# Crystals of three elements: calculated band gaps

The band gaps of 18 crystals of three elements were calculated with PBE+D3 in CP2K 2026.2, and the results are collected in the following table. We start from structures that had already been relaxed with PBE. Only the mean atomic mass does not stem from the calculations, since the formula already determines it.

| crystal | band gap (eV) | mean atomic mass (u) |
|---|---|---|
| Na4I3Cl (Pm-3m) | 3.782 | 64 |
| AlBiO3 (R-3c) | 2.326 | 57 |
| AlInO3 (R-3c) | 2.022 | 38 |
| SnSiO4 (I4_1/a) | 1.738 | 35 |
| SiSnC2 (P3m1) | 1.399 | 43 |
| CsAu2Br3 (Cmcm) | 1.321 | 128 |
| AgPS3 (C2/m) | 1.290 | 47 |
| Ga2InP3 (Cmc2_1) | 1.144 | 58 |
| Mg3Zn4O7 (R3m) | 1.071 | 32 |
| GeSnN2 (Ima2) | 0.795 | 55 |
| InAlSb2 (R3m) | 0.203 | 96 |
| CaCd2As2 (P-3m1) | 0.181 | 83 |
| Si5GeP8 (Pm) | 0.000 | 33 |
| Ga8Sb3As5 (Cm) | 0.000 | 81 |
| Si2Sb2O (I4/mmm) | 0.000 | 63 |
| LaCeZn17 (R3m) | 0.000 | 73 |
| CaAlSi (P-6m2) | 0.000 | 32 |
| AlGa6Sb7 (R3m) | 0.000 | 93 |

For the 4 crystals that contain antimony, the band gap averages 0.051 eV, whereas the remaining crystals have a mean of 1.219 eV. The mean atomic mass does not follow the band gap in any obvious way here.

We expect the band gaps from PBE+D3 to be somewhat smaller than measured ones, as is usually the case.